# Table of calculated net spin moments per atom: crystals of space group C2

Calculations with r2SCAN in VASP were carried out for 9 crystals of space group C2. The resulting net spin moments per atom are summarized in the table. The calculations were carried out on structures that had already been relaxed with PBE+U. The mean atomic mass is not a result of the calculations but follows directly from the chemical formula.

```
crystal     mean atomic mass (u)  net moment per atom (μB)
SrMnBiO4                    59.4                      0.57
BaCo2Sb2O7                  50.9                      0.00
SrCo2Sb2O7                  46.7                      0.00
CsRb2Co3F9                  43.4                      0.60
CaCo2Sb2O7                  42.8                      0.00
ZrZnNiO4                    39.9                      0.14
V4SnO12                     30.3                      0.00
V4FeCuO12                   28.6                      0.28
Li2AlNi3O6                  26.1                      0.42
```

The mean atomic mass and the net spin moment per atom do not appear to be related in any systematic way here. For CsRb2Co3F9 and CaCo2Sb2O7, the mean atomic mass is almost identical (43.4 u against 42.8 u), whereas the net spin moment per atom differs clearly (0.60 μB against 0.00 μB).